Crystals that contain sulfur: band gap and effective electron mass

We calculated the band gap and effective electron mass for 11 crystals that contain sulfur using r2SCAN+rVV10 in the unnamed code, and the results are gathered in the table. Be aware that the structures were not relaxed with the same method. The relaxation was done earlier with PBEsol.

<table>
<tr><th>crystal</th><th>structure</th><th>band gap (eV)</th><th>electron mass (mₑ)</th></tr>
<tr><td>MgCdTeS</td><td>Pmm2</td><td>1.591</td><td>0.20</td></tr>
<tr><td>Mg2ZnHgS4</td><td>Cm</td><td>1.599</td><td>0.41</td></tr>
<tr><td>Ag6MoGeS8</td><td>Pm</td><td>0.644</td><td>0.98</td></tr>
<tr><td>Mg2Cd2TeSeS2</td><td>Cmm2</td><td>1.739</td><td>0.20</td></tr>
<tr><td>Mg4Cd4TeSe3S4</td><td>Imm2</td><td>1.737</td><td>0.20</td></tr>
<tr><td>MnCd2S3</td><td>I-4m2</td><td>1.652</td><td>0.26</td></tr>
<tr><td>Pb8Te4SeS3</td><td>R-3m</td><td>0.716</td><td>0.15</td></tr>
<tr><td>Ag6WGeS8</td><td>Pm</td><td>0.916</td><td>0.96</td></tr>
<tr><td>Ba2CrHgS4</td><td>P4/mmm</td><td>0.697</td><td>0.69</td></tr>
<tr><td>BaSrZn2S2O2</td><td>Amm2</td><td>2.711</td><td>0.43</td></tr>
<tr><td>Mg2MnS3</td><td>I-4m2</td><td>2.865</td><td>0.78</td></tr>
</table>

In this table the band gap and the effective electron mass show no clear relation to each other. If you separate out the 4 crystals that contain tellurium, their mean effective electron mass comes to 0.19 mₑ. The remaining crystals have a mean of 0.64 mₑ. At 0.98 mₑ, Ag6MoGeS8 tops the table in effective electron mass, while Pb8Te4SeS3 sits at the bottom with 0.15 mₑ.